## Computed minimum direct gap and density for crystals of space group R3 that contain oxygen

Below are 12 crystals of space group R3 that contain oxygen with their minimum direct gap and density, calculated with PBE using the unnamed plane-wave code.

```
crystal     minimum direct gap (eV)  density (g/cm³)
Li7TaO6                         4.7              4.1
LaSc2AlO6                       4.3              4.8
Li2NbSbO6                       3.1              5.0
Sc2AlBiO6                       2.6              5.7
MgTi2GeO6                       2.1              4.3
Mg2WGeO6                        2.1              5.8
Ti2ZnGeO6                       2.0              4.8
MgZnSn2O6                       2.0              6.0
ScAlBi2O6                       1.9              7.2
HfTiAlCuO6                      1.1              6.5
HfTiGaCuO6                      1.1              6.9
NiSbO3                          0.9              6.3
```

Crystals with a larger minimum direct gap tend to have a lower density. ScAlBi2O6 and NiSbO3 run the other way. The minimum direct gap of ScAlBi2O6, at 1.9 eV, is larger than the 0.9 eV of NiSbO3, yet the density of ScAlBi2O6 is higher, at 7.2 g/cm³ against 6.3 g/cm³. Li2NbSbO6 and MgTi2GeO6 break the pattern too. With 3.1 eV, Li2NbSbO6 has the larger minimum direct gap of the two, while MgTi2GeO6 has 2.1 eV. Even so, Li2NbSbO6 has the higher density: 5.0 g/cm³, compared with 4.3 g/cm³ for MgTi2GeO6. The highest density belongs to ScAlBi2O6 (7.2 g/cm³), the lowest density to Li7TaO6 (4.1 g/cm³).

These calculations do not show whether all of these crystals can be made. Some of them exist only on paper.